Using PBE+D3(BJ) as implemented in GPAW 26.7.0, we obtain the mean nearest-neighbour distance, work function and energy above the bulk of 11 sheets that contain niobium, shown in the table.

| crystal | form | mean nearest-neighbour distance (Å) | work function (eV) | energy above the bulk (J/m²) |
|---|---|---|---|---|
| Nb2NiS5 | single layer | 2.338 | 5.584 | 0.466 |
| NbMo2S6 | 2 layers | 2.410 | 6.045 | 0.639 |
| NbWMoS6 | single layer | 2.415 | 5.838 | 0.600 |
| Nb2WMoS8 | single layer | 2.422 | 5.947 | 0.592 |
| NbGaSe2S2 | single layer | 2.436 | 5.504 | 0.411 |
| NbSnS4 | 2 layers | 2.475 | 5.693 | 0.437 |
| NbSnSeS3 | single layer | 2.493 | 5.493 | 0.398 |
| Nb4FeSe8 | single layer | 2.500 | 5.399 | 0.615 |
| ZrHfNbS6 | single layer | 2.506 | 5.427 | 0.472 |
| YNbSe4 | 2 layers | 2.626 | 5.710 | 0.522 |
| NbSbTe4 | 2 layers | 2.874 | 4.360 | 0.546 |

With 2.874 Å, NbSbTe4 tops the table in mean nearest-neighbour distance, and Nb2NiS5 comes last with 2.338 Å. Crystals with a larger mean nearest-neighbour distance tend to have a smaller work function, although the trend is not strict. Nb2WMoS8 departs from this trend: its mean nearest-neighbour distance is larger than that of Nb2NiS5 (2.422 Å against 2.338 Å), yet its work function is larger (5.947 eV against 5.584 eV). The comparison of YNbSe4 with NbGaSe2S2 yields another exception. Here YNbSe4 shows the larger mean nearest-neighbour distance, 2.626 Å against 2.436 Å, and nonetheless its work function is larger, 5.710 eV against 5.504 eV.